## Computed minimum direct gap, electron affinity and ionisation energy of selected sheets that contain cadmium

This table collects calculated minimum direct gap, electron affinity and ionisation energy for 9 sheets that contain cadmium, obtained with HSE06 in VASP. The crystal structures had been relaxed with PBE+D3(BJ) before these calculations.

| crystal | form | minimum direct gap (eV) | electron affinity (eV) | ionisation energy (eV) |
|---|---|---|---|---|
| CdCl2 | turned 180°, Cl over Cl | 5.229 | 3.7 | 8.936 |
| CdF2 | parallel, F over a deeper F | 5.503 | 4.9 | 10.340 |
| Cd2AsI | single layer | 1.073 | 3.5 | 4.575 |
| CdI2 | 3 layers | 3.457 | 3.6 | 6.916 |
| CdBr2 | single layer | 4.524 | 3.5 | 8.045 |
| ZnCdP2S6 | single layer | 3.722 | 3.5 | 6.831 |
| MgCdCl4 | 2 layers | 5.569 | 3.3 | 8.848 |
| CdPbI4 | single layer | 3.439 | 3.5 | 6.663 |
| MgCdBr2Cl2 | single layer | 4.988 | 3.2 | 8.120 |

MgCdCl4 has the largest minimum direct gap in the table, 5.569 eV, and Cd2AsI has the smallest, 1.073 eV. As a tendency, the ionisation energy increases with the minimum direct gap, so crystals with a larger minimum direct gap mostly show a higher ionisation energy. An exception is ZnCdP2S6, whose minimum direct gap of 3.722 eV is larger than that of CdI2 (3.457 eV), while its ionisation energy, 6.831 eV, is lower than that of CdI2, 6.916 eV. The 3 crystals that contain iodine have a mean minimum direct gap of 2.656 eV, while the others have one of 4.923 eV.